**Results for crystals that contain tin: band gap and mean nearest-neighbour distance**

This table holds calculated band gap and mean nearest-neighbour distance for 13 crystals that contain tin. The calculations used r2SCAN+D3(BJ) and were run in the unnamed plane-wave code.

| crystal | structure | band gap (eV) | mean nearest-neighbour distance (Å) |
|---|---|---|---|
| Li2SnF6 | P321 | 6.5 | 1.952 |
| Li6Si2SnF18 | P3 | 7.1 | 1.813 |
| ZrSn3Se8 | P2/m | 0.4 | 2.697 |
| Sn4TeS7 | P3m1 | 1.1 | 2.602 |
| Zr2Sn2SeS7 | P3m1 | 1.0 | 2.580 |
| SnS2 | CdI2 type | 1.8 | 2.569 |
| Si2GeSn3N8 | Cm | 1.7 | 1.906 |
| Hf2Sn2SeS7 | P3m1 | 1.0 | 2.568 |
| ZrSnTe4 | P2/m | 0.0 | 2.913 |
| SnO2 | P4_2/nmc | 1.8 | 2.017 |
| ZrSnO4 | I4_1/a | 4.0 | 2.004 |
| Li6SiSn2F18 | P3 | 6.7 | 1.877 |
| Ti2Sn2SeS7 | P3m1 | 0.3 | 2.508 |

In most cases, the crystal with the larger band gap has the smaller mean nearest-neighbour distance. Sn4TeS7 and Ti2Sn2SeS7 go against this tendency. Sn4TeS7 has the larger band gap of the two (1.1 eV against 0.3 eV). Yet its mean nearest-neighbour distance is larger: 2.602 Å against 2.508 Å. Of all crystals listed, Li6Si2SnF18 has the largest band gap (7.1 eV) and ZrSnTe4 the smallest (0.0 eV). Averaged over the 3 crystals that contain fluorine, the band gap is 6.8 eV. Over the remaining crystals it is 1.3 eV.